Calculated surface energy, net spin moment per atom and mean nearest-neighbour distance for films that contain platinum

This table covers 9 films that contain platinum. The columns give surface energy, net spin moment per atom and mean nearest-neighbour distance, calculated with PBE using the unnamed code.

```
crystal,crystal structure,film,surface energy (J/m²),net moment per atom (μB),mean nearest-neighbour distance (Å)
MnPtTe2(10-10),P-3m1,3.7 Å,0.24,1.229,2.753
NiPt(100),C2/m,17.4 Å,1.66,0.564,2.598
Fe3Co2Pt(010),Cmmm,17.5 Å,2.43,2.075,2.495
NiCu3Pt2(10-10),P-3m1,9.3 Å,1.70,0.045,2.532
Ni3Pt2(001),C2/m,8.4 Å,2.09,0.614,2.519
Ni3Pt(100),C2/m,8.5 Å,1.77,0.652,2.514
CoNiPt(11-20),P3m1,5.3 Å,1.98,1.005,2.416
FePt(10-10),R-3m,6.3 Å,1.83,1.725,2.563
VPt3(111),Cu3Au type,9.1 Å,1.70,0.215,2.632
```

As a tendency, a higher surface energy goes with a smaller mean nearest-neighbour distance. The tendency does not hold for Fe3Co2Pt(010) and CoNiPt(11-20). Fe3Co2Pt(010) has a higher surface energy (2.43 J/m² vs. 1.98 J/m²). Its mean nearest-neighbour distance is nonetheless larger (2.495 Å vs. 2.416 Å). The surface energy ranges from 0.24 J/m² for MnPtTe2(10-10) to 2.43 J/m² for Fe3Co2Pt(010).